Listed below are the longitudinal speed of sound, Young's modulus and mean nearest-neighbour distance of 7 crystals of four elements, as calculated in VASP with PBE.

```
crystal    structure  longitudinal speed of sound (km/s)  Young's modulus (GPa)  mean nearest-neighbour distance (Å)
ZnCd3Se3S        R3m                               3.788                     48                               2.5083
CdPbTeSe         R3m                               3.114                     50                               3.0073
HgSiAsN         P3m1                               4.205                     89                               2.0394
CeCuSnH        P-3m1                               4.293                    116                               2.1915
Ca2ZrPbO6     P4/mmm                               6.454                    169                               2.2477
Sr2HfTiO6      Fm-3m                               6.901                    249                               2.1574
AlGaB2N4          Pm                               9.837                    330                               1.6534
```

The largest mean nearest-neighbour distance in the table belongs to CdPbTeSe, at 3.0073 Å, while the smallest is that of AlGaB2N4, at 1.6534 Å. A tendency can be observed for the mean nearest-neighbour distance to be smaller in crystals whose longitudinal speed of sound is higher, though not without exceptions. Compared with HgSiAsN, Ca2ZrPbO6 has the higher longitudinal speed of sound (6.454 km/s against 4.205 km/s) and nevertheless the larger mean nearest-neighbour distance (2.2477 Å against 2.0394 Å), contrary to the tendency. The present calculations say nothing about whether each crystal can be synthesised, and certain of them exist only on paper.